Summary of mean nearest-neighbour distance, formation energy and Young's modulus across crystals that contain tungsten

The table below gives the mean nearest-neighbour distance, formation energy and Young's modulus of 8 crystals that contain tungsten, all calculated with PET-OMat-S+D3(BJ) in UPET. Calculations of this kind can't tell us whether all of these crystals can actually be made, and some of them exist only on paper.

```
crystal           mean nearest-neighbour distance (Å)  formation energy (eV/atom)  Young's modulus (GPa)
Cu2WSe2S2 (P2)                                 2.2940                       −0.34                   51.7
WMo3S8 (Cmcm)                                  2.3987                       −1.00                   91.9
W2MoSeS5 (Cm)                                  2.4150                       −0.91                   89.9
WMoSe3S (P2_1/m)                               2.4653                       −0.71                   85.5
W3MoTe3Se4S (Pm)                               2.5506                       −0.44                   81.6
W2TeSe3 (P2_1/m)                               2.5674                       −0.42                   82.0
W2TeSe3 (Imm2)                                 2.5678                       −0.42                   84.4
W2MoTe3Se3 (Cm)                                2.5986                       −0.35                   89.3
```

The Young's modulus is highest for WMo3S8, at 91.9 GPa, and lowest for Cu2WSe2S2, at 51.7 GPa. If you compare two crystals, the one with the higher Young's modulus usually has the lower formation energy. There are exceptions, such as W2MoTe3Se3 compared with W3MoTe3Se4S. The Young's modulus is higher for W2MoTe3Se3, at 89.3 GPa rather than 81.6 GPa, and yet the formation energy is higher, at −0.35 eV/atom rather than −0.44 eV/atom.